With the unnamed code, the mean nearest-neighbour distance and band gap were computed at the r2SCAN level for 18 crystals of space group Ibam, which are collected in the following table.

| crystal | mean nearest-neighbour distance (Å) | band gap (eV) |
|---|---|---|
| K2PbAs2 | 2.9851 | 0.79 |
| Cs2MnS2 | 2.8962 | 2.03 |
| K2NaAlAs2 | 2.8716 | 1.65 |
| K2GeAs2 | 2.8401 | 1.14 |
| K2TiAs2 | 2.8265 | 0.56 |
| Rb2MnS2 | 2.8090 | 2.07 |
| Ti | 2.7436 | 0.00 |
| K2MnS2 | 2.7323 | 1.92 |
| NaAlHg2As2 | 2.6547 | 0.00 |
| W | 2.6134 | 0.00 |
| Mo | 2.5599 | 0.00 |
| Ta8Ni3Pt | 2.5506 | 0.00 |
| Lu2Ru3Si5 | 2.4882 | 0.00 |
| Lu2Fe3Si5 | 2.3952 | 0.00 |
| Lu2Ni3Si5 | 2.3662 | 0.00 |
| Lu2Co3Si5 | 2.3599 | 0.00 |
| ZnSiO3 | 1.6829 | 4.04 |
| YB3O6 | 1.4745 | 5.64 |

No clear relation between the mean nearest-neighbour distance and the band gap is seen in this table.